The maximum atomic spin moment and Fermi velocity were calculated for 8 crystals that contain platinum. The method is PBE. The program is Quantum ESPRESSO. Relaxation of the structures was done earlier, with PBEsol. The calculations do not give the mean atomic mass. The formula does.

\begin{tabular}{lrrrr}
\hline
crystal & structure & max. spin moment of an atom (μB) & mean Fermi velocity (×10⁵ m/s) & mean atomic mass (u) \\
\hline
MnFeNiPt & P4mm & 3.351 & 3.8 & 91 \\
FePdPt2 & Pmmm & 3.129 & 3.8 & 138 \\
FePt & CsCl type & 3.044 & 3.2 & 125 \\
FeCoPt & Imm2 & 2.772 & 2.8 & 103 \\
Co2PtRh & R-3m & 1.960 & 3.4 & 104 \\
CoCuPt2 & I-4m2 & 1.898 & 2.8 & 128 \\
NiPt & R-3m & 0.820 & 3.4 & 127 \\
Ni3Pt & R-3m & 0.765 & 2.7 & 93 \\
\hline
\end{tabular}

The maximum atomic spin moment is largest for MnFeNiPt (3.351 μB) and smallest for Ni3Pt (0.765 μB). The maximum atomic spin moment and the Fermi velocity tend to rise together. A larger maximum atomic spin moment mostly goes with a higher Fermi velocity. One exception is FeCoPt. It has a larger maximum atomic spin moment than NiPt (2.772 μB against 0.820 μB), but a lower Fermi velocity (2.8 ×10⁵ m/s against 3.4 ×10⁵ m/s). Among the crystals, 4 contain iron. On average, their maximum atomic spin moment is 3.074 μB. The remaining crystals average 1.361 μB.